Below are distance to the site's neighbours and substitution energy for 16 bismuth-doped crystals. The values were computed with SevenNet-l3i5, using SevenNet.

| crystal | crystal structure | defect | mean distance to neighbours (Å) | substitution energy (eV) |
|---|---|---|---|---|
| TaSe2 | – | Bi-doped, sheet, cell of 36 atoms | 3.0327 | 1.40 |
| MgSiO3 | C2/c | Bi-doped, cell of 40 atoms | 2.1183 | 7.18 |
| PtIrSi2 | Pmn2_1 | Bi-doped, cell of 32 atoms | 2.8464 | 2.13 |
| BaSrZrTiO6 | F-43m | Bi-doped, cell of 40 atoms | 2.2049 | 7.30 |
| Si7Ge | Amm2 | Bi-doped, cell of 32 atoms | 2.6515 | 1.73 |
| BeSe | wurtzite | Bi-doped, −3% biaxial strain in the (0001) plane, cell of 36 atoms | 2.4164 | 3.42 |
| CoNi3Si8 | Pm-3m | Bi-doped, cell of 24 atoms | 2.5397 | 2.60 |
| TaWN2 | Pmm2 | Bi-doped, cell of 24 atoms | 2.4897 | 5.97 |
| Si9Ge | R3m | Bi-doped, cell of 40 atoms | 2.6469 | 1.78 |
| MoTeS | – | Bi-doped, sheet, cell of 36 atoms | 3.1087 | 0.74 |
| Zr2TiSiO8 | I-4m2 | Bi-doped, cell of 48 atoms | 2.1161 | 7.84 |
| PtTe2 | – | Bi-doped, sheet, cell of 36 atoms | 3.0937 | 1.21 |
| FeCo | CsCl type | Bi-doped, cell of 32 atoms | 2.6144 | 0.87 |
| SiGe | P2_1/m | Bi-doped, −1.2% biaxial strain in the (001) plane, cell of 32 atoms | 2.6951 | 1.12 |
| Si2GeSn | P3m1 | Bi-doped, cell of 36 atoms | 2.7035 | 0.67 |
| CuAgHgSiSe4 | I-4 | Bi-doped, cell of 32 atoms | 2.8931 | 0.14 |

The highest substitution energy belongs to Bi-doped Zr2TiSiO8, at 7.84 eV. The lowest belongs to Bi-doped CuAgHgSiSe4, at 0.14 eV. In most cases, the larger the distance to the site's neighbours, the lower the substitution energy. Against the tendency: distance to the site's neighbours 2.8464 Å for Bi-doped PtIrSi2 and 2.6144 Å for Bi-doped FeCo, substitution energy 2.13 eV and 0.87 eV. The substitution energy of Bi-doped PtIrSi2 is thus higher despite its larger distance to the site's neighbours. Compared with Bi-doped Si2GeSn, Bi-doped PtTe2 too has the larger distance to the site's neighbours (3.0937 Å against 2.7035 Å) but a substitution energy that is higher (1.21 eV against 0.67 eV). Charge state: neutral. Reference for atoms added or removed: the pure elements.